The table below lists 10 crystals that contain cobalt with their density of states near the Fermi level and Fermi velocity, all calculated with LDA in the unnamed code.

<table>
<tr><th>crystal</th><th>structure</th><th>DOS within 0.2 eV of the Fermi level (states/eV per atom)</th><th>mean Fermi velocity (×10⁵ m/s)</th></tr>
<tr><td>TiCo3</td><td>Cu3Au type</td><td>1.3</td><td>2.428</td></tr>
<tr><td>CoAs</td><td>NiAs type</td><td>0.6</td><td>5.027</td></tr>
<tr><td>MnCoRhGe</td><td>F-43m</td><td>0.4</td><td>4.599</td></tr>
<tr><td>Sc2InCo</td><td>P4/mmm</td><td>0.7</td><td>3.896</td></tr>
<tr><td>Mn2CoRu</td><td>Pmmm</td><td>1.7</td><td>2.459</td></tr>
<tr><td>CoCuAg2</td><td>P4/mmm</td><td>0.9</td><td>3.200</td></tr>
<tr><td>Sc2CoSn</td><td>P4/mmm</td><td>0.8</td><td>3.468</td></tr>
<tr><td>CoSi2</td><td>fluorite</td><td>0.3</td><td>7.675</td></tr>
<tr><td>Sc2AlCo</td><td>P4/mmm</td><td>0.7</td><td>3.482</td></tr>
<tr><td>Co2W</td><td>CdI2 type</td><td>1.3</td><td>2.468</td></tr>
</table>

The density of states near the Fermi level is highest for Mn2CoRu (1.7 states/eV per atom) and lowest for CoSi2 (0.3 states/eV per atom). Broadly speaking, the crystals whose density of states near the Fermi level is higher are the ones whose Fermi velocity is lower. The trend does not hold for CoAs and MnCoRhGe. The density of states near the Fermi level is 0.6 states/eV per atom for CoAs and 0.4 states/eV per atom for MnCoRhGe, while the Fermi velocity is 5.027 ×10⁵ m/s for CoAs, which is higher than the 4.599 ×10⁵ m/s of MnCoRhGe.